The following table summarises the band gap, surface energy and mean nearest-neighbour distance obtained so far for 9 films that contain magnesium. Every value comes from a calculation with PBEsol, run in the unnamed code.

| crystal | crystal structure | film | band gap (eV) | surface energy (J/m²) | mean nearest-neighbour distance (Å) |
|---|---|---|---|---|---|
| Mg2ZnSi2(001) | P2/c | 16.7 Å | 0.0 | 0.8 | 2.557 |
| MgCu4P2(001) | P4_2/mnm | 7.4 Å | 0.0 | 1.1 | 2.299 |
| Li2Mg4CoAu(11-20) | R-3m | 11.3 Å | 0.0 | 1.0 | 2.666 |
| MgSiN2(11-20) | P3m1 | 7.7 Å | 1.7 | 1.0 | 1.770 |
| MgHgTe2(110) | I-42d | 11.4 Å | 1.4 | 0.3 | 2.761 |
| MgVO3(110) | Cmcm | 14.0 Å | 0.4 | 1.2 | 1.792 |
| MgZnO2(100) | Cmmm | 7.8 Å | 0.0 | 2.9 | 1.895 |
| Mg3P2(11-20) | P-3m1 | 8.3 Å | 0.9 | 0.9 | 2.544 |
| MgZn4O5(100) | C2/m | 17.4 Å | 0.0 | 2.0 | 2.032 |

Of all the entries, MgZnO2(100) shows the highest surface energy, namely 2.9 J/m², and MgHgTe2(110) the lowest, namely 0.3 J/m². The table suggests that a higher surface energy goes, more often than not, with a smaller mean nearest-neighbour distance. Against this trend, MgZn4O5(100) combines a higher surface energy than MgSiN2(11-20) (2.0 J/m² versus 1.0 J/m²) with a mean nearest-neighbour distance that is larger (2.032 Å versus 1.770 Å). Taking the mean surface energy separately, we obtain 2.0 J/m² for the 3 crystals that contain oxygen and 0.8 J/m² for all others.